## Band gap and surface energy in a set of films that contain fluorine

Calculations with LDA in SIESTA 5.4.2 provide the band gap and surface energy of 11 films that contain fluorine, which are given in the table below.

```
crystal        crystal structure    film  band gap (eV)  surface energy (J/m²)
Cd2NF(11-20)                R-3m   5.2 Å           0.00                    1.4
ZnF2(001)                 rutile   7.8 Å           3.93                    1.2
MgF2(101)                 rutile  12.8 Å           6.19                    1.1
BaZnAsF(100)              P4/nmm   8.4 Å           1.12                    0.8
SrF2(001)                   Pnma   3.7 Å           7.50                    0.7
SrCdF4(11-20)               R-3m   4.0 Å           4.54                    0.7
KYF4(11-20)                 R-3m   7.9 Å           6.76                    0.6
NaBiF4(11-20)               R-3m   6.0 Å           3.56                    0.6
Li2TiF6(001)            P4_2/mnm   8.9 Å           4.69                    0.5
NaTlF2(11-20)               R-3m   7.0 Å           2.84                    0.5
Cd3Br4F2(100)             I4/mmm   4.0 Å           1.60                    0.3
```

In this table, the surface energy and the band gap show no clear relation.